# Electron affinity and minimum direct gap across films that contain zinc

PBEsol calculations in SIESTA gave the electron affinity and minimum direct gap listed here for 7 films that contain zinc. Before these calculations, the crystal structures had been relaxed with HSE06.

```
crystal            crystal structure    film  electron affinity (eV)  minimum direct gap (eV)
ZnCN2(110)                     I-42d   9.3 Å                     2.5                    3.787
TiZnO3(10-11)                    R-3  12.5 Å                     3.6                    3.072
MgZnSe2(110)                   I-42d   8.2 Å                     3.6                    2.522
Zn4CdTeSe4(11-20)                R3m   8.2 Å                     3.8                    1.726
Zn3Hg2Se5(100)                  Imm2   8.2 Å                     4.3                    1.430
LaZnPO(100)                   P4/nmm  10.0 Å                     2.7                    1.188
SrZn2P2(11-20)                 P-3m1   6.1 Å                     2.9                    0.933
```

Across these crystals, electron affinity and minimum direct gap do not follow each other in any clear way.